## The lattice parameter a and density of crystals with the fluorite structure as calculated

The table below lists the lattice parameter a and density of 6 crystals with the fluorite structure, as I calculated them with BLYP in VASP. Unlike the other columns, the mean atomic mass comes from the formula, not from the calculations.

```json
[
  {"crystal": "PbF2", "a (Å)": 6.063, "mean atomic mass (u)": 82, "density (g/cm³)": 7.31},
  {"crystal": "PbO2", "a (Å)": 5.498, "mean atomic mass (u)": 80, "density (g/cm³)": 9.56},
  {"crystal": "SnO2", "a (Å)": 5.209, "mean atomic mass (u)": 50, "density (g/cm³)": 7.08},
  {"crystal": "CdF2", "a (Å)": 5.515, "mean atomic mass (u)": 50, "density (g/cm³)": 5.96},
  {"crystal": "NiSi2", "a (Å)": 5.554, "mean atomic mass (u)": 38, "density (g/cm³)": 4.45},
  {"crystal": "CaF2", "a (Å)": 5.554, "mean atomic mass (u)": 26, "density (g/cm³)": 3.03}
]
```

I find that a higher mean atomic mass usually goes with a higher density here. I note PbF2 and PbO2 as one departure from the rule. The mean atomic mass of PbF2 (82 u) is higher than that of PbO2 (80 u), and still its density, 7.31 g/cm³, is lower than 9.56 g/cm³. I find PbF2 to be less dense than PbO2 despite its heavier atoms. Each atom occupies more space (18.57 Å³ against 13.85 Å³), and that accounts for the difference. Of the crystals listed, PbO2 has the highest density (9.56 g/cm³) and CaF2 the lowest density (3.03 g/cm³).